# Crystals of four elements and their shear modulus, volume per atom and Poisson's ratio

We calculated the shear modulus, volume per atom and Poisson's ratio of 10 crystals of four elements with MACE-MPA-0+D3(BJ) in MACE 0.3.16. The results are collected in the table below. The column with the mean atomic mass was not calculated. It is obtained from the formula of each crystal.

```
crystal,structure,shear modulus (GPa),mean atomic mass (u),volume per atom (Å³),Poisson's ratio
AgBiPI,R3m,8.76,119,26.104,0.4026
GaIn4Sb2As3,Cm,19.98,100,29.739,0.3275
Hf2AsClO2,P2_1,45.05,83,15.665,0.3380
Hf2Sn2Se3S5,Cm,21.54,83,23.133,0.2514
Hf2GeSnO8,Pm,44.78,56,11.221,0.3554
In2CdSnO6,P-3m1,31.45,56,13.483,0.4002
MgZnIn4O8,F-43m,54.91,48,12.918,0.3231
LuYAl2O6,Imm2,88.59,41,10.015,0.2966
CaAl2Ga2O7,P-1,39.66,29,13.140,0.3318
GaB3PN3,Cm,45.60,22,11.280,0.2673
```

When the crystals are compared by shear modulus, those with a higher shear modulus mostly have a smaller volume per atom. Compare Hf2AsClO2 and CaAl2Ga2O7. Hf2AsClO2 has the higher shear modulus, 45.05 GPa against 39.66 GPa. Its volume per atom, however, is larger: 15.665 Å³ against 13.140 Å³. If we take the 6 crystals that contain oxygen, their average volume per atom is 12.740 Å³. The remaining crystals average 22.564 Å³.